For 12 crystals that contain germanium we ran GLLB-SC calculations in GPAW. The table shows the resulting minimum direct gap and effective hole mass. We did not relax the structures with the same method. They had already been relaxed with PBEsol. Unlike the other columns, the mean atomic mass is taken from the formula and not from the calculations.

| crystal | structure | minimum direct gap (eV) | hole mass (mₑ) | mean atomic mass (u) |
|---|---|---|---|---|
| Si4GeSn | Imm2 | 0.623 | 0.2 | 50.61 |
| Ge2Bi2Te5 | Cm | 0.707 | 0.2 | 133.47 |
| Si3Ge | Cm | 1.075 | 0.2 | 39.22 |
| Si5Ge7 | Cm | 1.089 | 0.1 | 54.07 |
| ZnGeN2 | R-3m | 2.063 | 0.8 | 41.51 |
| ZnGeP2 | I-42d | 2.167 | 0.2 | 49.99 |
| MgTi2GeO6 | R3 | 2.977 | 3.4 | 28.87 |
| Hf3Ge3N8 | P-6 | 3.196 | 1.9 | 61.82 |
| Mg2GeSnN4 | Pc | 3.446 | 0.7 | 37.00 |
| TiGeO3 | P4mm | 3.909 | 0.7 | 33.70 |
| HfSiGe2O8 | Cmmm | 4.488 | 2.1 | 39.99 |
| GeO2 | P4_12_12 | 6.301 | 3.2 | 34.88 |

On the whole, a larger effective hole mass goes with a larger minimum direct gap in this table. Expect some exceptions. Not every pair follows this. For MgTi2GeO6 the effective hole mass is 3.4 mₑ and the minimum direct gap is 2.977 eV. For TiGeO3 they are 0.7 mₑ and 3.909 eV. So the larger effective hole mass here comes with the smaller minimum direct gap.